# Films with (001) faces that contain silicon, calculated mean nearest-neighbour distance, work function and density of states near the Fermi level

Calculations with PBE in GPAW gave mean nearest-neighbour distance, work function and density of states near the Fermi level for 9 films with (001) faces that contain silicon, as tabulated below.

```
crystal,crystal structure,film,mean nearest-neighbour distance (Å),work function (eV),DOS within 0.2 eV of the Fermi level (states/eV per atom)
AlNi3Si2(001),–,"8 Å, Al at the surface",2.2858,4.01,0.413
TiVSi4(001),P2/c,8.1 Å,2.4698,4.14,0.646
TiSi2(001),Cmcm,9.0 Å,2.4831,4.50,0.364
W2MoSi6(001),C2/m,8.9 Å,2.5343,4.08,0.496
ZrSi2(001),Cmcm,5.5 Å,2.5443,4.28,0.515
Ti2MoSi6(001),C222,6.5 Å,2.5740,3.70,0.893
Zr2NiSi(001),–,"8 Å, Si at the surface",2.5890,3.90,1.067
Ta3Si3GeSn2(001),–,"13 Å, Sn at the surface",2.6511,4.16,0.628
SrSi(001),Cmcm,4.1 Å,2.7703,2.43,1.391
```

Mean nearest-neighbour distance is largest for SrSi(001) (2.7703 Å) and smallest for AlNi3Si2(001) (2.2858 Å). Mean nearest-neighbour distance and density of states near the Fermi level tend to rise together: where mean nearest-neighbour distance is larger, density of states near the Fermi level is usually higher. An exception: W2MoSi6(001) has a mean nearest-neighbour distance of 2.5343 Å against 2.4698 Å for TiVSi4(001), so the larger value, but a density of states near the Fermi level of 0.496 states/eV per atom against 0.646 states/eV per atom, which is lower.